This memo covers 8 point defects in crystals that contain germanium. Their defect formation energy and outward shift of the neighbours were calculated with MACE 0.3.16 using MACE-MPA-0, and the results are tabulated below.

| crystal | crystal structure | defect | defect formation energy (eV) | mean outward shift of neighbours (Å) |
|---|---|---|---|---|
| HfGeO4 | Cmmm | Hf-on-Ge antisite, cell of 24 atoms | -5.639 | 0.119 |
| SiGe2Sn | P3m1 | Ge-on-Si antisite (next to 1 Ge and 3 Sn), cell of 32 atoms | -0.184 | 0.044 |
| Si3Ge | P-4m2 | Ge-on-Si antisite (next to 4 Si), cell of 32 atoms | 0.059 | 0.034 |
| SiGe15 | Pm | Si-on-Ge antisite (site 8 of 15), cell of 32 atoms | 0.050 | -0.051 |
| GeSn3O8 | Cmmm | Ge-on-Sn antisite (site 1 of 2), cell of 48 atoms | 0.516 | -0.115 |
| SiGe | Cm | Ge vacancy (site 4 of 6), cell of 35 atoms | 2.279 | -0.280 |
| Si2GeSn | R3m | Sn vacancy, cell of 51 atoms | 1.130 | -0.473 |
| SiGeSn2 | P3m1 | Sn vacancy (next to 1 Ge and 3 Sn), cell of 31 atoms | 0.385 | -0.484 |

On the whole, crystals with a higher defect formation energy have a smaller outward shift of the neighbours. This does not hold for every pair. The Ge vacancy in SiGe has the higher defect formation energy (2.279 eV against 0.385 eV for the Sn vacancy in SiGeSn2), yet its outward shift of the neighbours is larger: -0.280 Å against -0.484 Å.